Using VASP 6.6.1 with mBJ, I calculated the minimum direct gap, effective electron mass and effective hole mass of 13 crystals that contain gallium, as listed below. Before these runs, the structures had already been relaxed with PBEsol.

| crystal | structure | minimum direct gap (eV) | electron mass (mₑ) | hole mass (mₑ) |
|---|---|---|---|---|
| Ga2InSb3 | R3 | 0.33 | 0.04 | 0.09 |
| AlGa3In2Sb6 | Cm | 0.63 | 0.06 | 0.14 |
| Ga2Cd3O6 | R3m | 1.05 | 0.33 | 2.13 |
| Ga2InN3 | P3m1 | 1.52 | 0.18 | 0.50 |
| Ga3InN4 | P3m1 | 1.80 | 0.21 | 0.70 |
| Ga3As2P | P3m1 | 1.88 | 0.15 | 0.22 |
| Sc5GaInN7 | Cm | 2.05 | 0.54 | 0.90 |
| YGaIn2N4 | I-4 | 2.33 | 0.30 | 2.82 |
| ScAl2GaN4 | P2/m | 2.83 | 0.61 | 0.68 |
| AlGa2N3 | P6_3mc | 3.64 | 0.28 | 0.70 |
| GaInO3 | P6_3/mmc | 3.99 | 0.31 | 1.92 |
| Sc2GaInO6 | P-3m1 | 4.19 | 0.41 | 1.09 |
| ScGa3O6 | R3 | 5.57 | 0.42 | 2.30 |

There was a general tendency for a larger minimum direct gap to go with a larger effective electron mass. This did not hold for GaInO3 compared with Sc5GaInN7. With a larger minimum direct gap of 3.99 eV against 2.05 eV, GaInO3 still had a smaller effective electron mass, 0.31 mₑ against 0.54 mₑ. The comparison of Ga3As2P with Ga2Cd3O6 was one more case that did not follow the trend. The minimum direct gap was larger for Ga3As2P, at 1.88 eV compared with 1.05 eV for Ga2Cd3O6, yet the effective electron mass of Ga3As2P was smaller, at 0.15 mₑ compared with 0.33 mₑ. Of all the crystals in the table, ScGa3O6 came out with the largest minimum direct gap, 5.57 eV, while Ga2InSb3 came out with the smallest minimum direct gap, 0.33 eV. For the 4 crystals that contain oxygen, the minimum direct gap averaged 3.70 eV, compared with 1.89 eV for the remaining ones.

Some of these crystals exist only on paper, and calculations like these did not tell whether all of them can be made.